### Computed change in volume per atom and distance to the site's neighbours for a set of point defects in crystals that contain hafnium

The entries of the following table give the change in volume per atom and distance to the site's neighbours of 7 point defects in crystals that contain hafnium, as computed with PBE+D3(BJ) in VASP 6.6.1.

```
crystal       crystal structure                      defect  change in volume (%)  mean distance to neighbours (Å)
ZrHfSe2S2                  P3m1  Br-doped, cell of 24 atoms                 -0.21                            2.770
Hf3Te2Se4                 P-3m1  As-doped, cell of 36 atoms                 -0.87                            2.624
HfSe2                 CdI2 type                       25% P                 -6.78                            2.585
HfSnSe2S2                  P3m1                    12.5% Sb                  0.38                            2.955
HfS2                  CdI2 type                    5.56% Cl                 -0.10                            2.667
HfTiSe4                   P-3m1  Bi-doped, cell of 24 atoms                  1.61                            2.930
ZrHfSn2Se4S4               C2/m                     8.33% N                 -1.33                            2.101
```

Sorting the crystals by distance to the site's neighbours reveals a general tendency for the change in volume per atom to be larger where the distance to the site's neighbours is larger. Comparing Br-doped ZrHfSe2S2 with HfS2 with 5.56% Cl shows a departure from the tendency: Br-doped ZrHfSe2S2 has the larger distance to the site's neighbours (2.770 Å versus 2.667 Å) but the smaller change in volume per atom (-0.21 % versus -0.10 %). The two ends of the range in distance to the site's neighbours are marked by HfSnSe2S2 with 12.5% Sb, with 2.955 Å, and by ZrHfSn2Se4S4 with 8.33% N, with 2.101 Å.